For 11 crystals of two elements, the elastic constant C11 and volume per atom were calculated with SevenNet-0, using SevenNet, and are collected in the following table.

\begin{tabular}{lrrr}
\hline
crystal & structure & C11 (GPa) & volume per atom (Å³) \\
\hline
Co2Rh & P-3m1 & 381 & 12.1 \\
V4N & Pm-3m & 434 & 11.7 \\
CoS & rock salt & 278 & 12.8 \\
Cu2Pt3 & P-3m1 & 186 & 15.5 \\
BaTe & rock salt & 46 & 44.3 \\
GeO2 & P4\_2/mnm & 257 & 9.7 \\
Fe3Sn & Fm-3m & 132 & 13.7 \\
WC & rock salt & 382 & 10.6 \\
Mo3Sn & P6\_3/mmc & 222 & 17.2 \\
Mg3Bi2 & Pn-3m & 31 & 32.3 \\
Nb2Au3 & I4/mmm & 154 & 17.9 \\
\hline
\end{tabular}

The volume per atom and the elastic constant C11 broadly run in opposite directions: the crystals with a larger volume per atom mostly have a lower elastic constant C11. This does not hold for Co2Rh and GeO2. The volume per atom of Co2Rh is larger (12.1 Å³ against 9.7 Å³), but its elastic constant C11 is higher, at 381 GPa against 257 GPa.